**Calculated values of density, formation energy, effective electron mass and mean nearest-neighbour distance for crystals of space group Cm**

Calculations with LDA, carried out in GPAW, gave the density, formation energy, effective electron mass and mean nearest-neighbour distance of 9 crystals of space group Cm shown in the table.

```
crystal        density (g/cm³)  formation energy (eV/atom)  electron mass (mₑ)  mean nearest-neighbour distance (Å)
ZrHfIn4Si2O14              5.8                     -2.6549                0.43                                 1.82
Li3Al2GaO6                 3.3                     -2.4927                0.38                                 1.78
In2SiGeO7                  5.5                     -2.2314                0.31                                 1.76
B4PN3                      3.4                     -0.7920                0.43                                 1.61
Zn3Al3As2PS3               3.8                     -0.7089                0.18                                 2.32
ZnAlCuSe3                  5.2                     -0.6251                0.10                                 2.36
Mg6SbAs3                   3.8                     -0.5601                0.24                                 2.65
ZnCd3TeSe2S                5.8                     -0.5376                0.06                                 2.46
AlGa2In2As5                5.3                     -0.2935                0.03                                 2.47
```

When the crystals were compared pairwise, the one with the higher formation energy usually had the smaller effective electron mass. An exception was B4PN3, whose formation energy of -0.7920 eV/atom exceeded the -2.4927 eV/atom of Li3Al2GaO6, while its effective electron mass of 0.43 mₑ was larger than the 0.38 mₑ of Li3Al2GaO6. Grouping the crystals showed that the 3 that contain oxygen had an average effective electron mass of 0.37 mₑ, while the remaining ones had an average of 0.17 mₑ.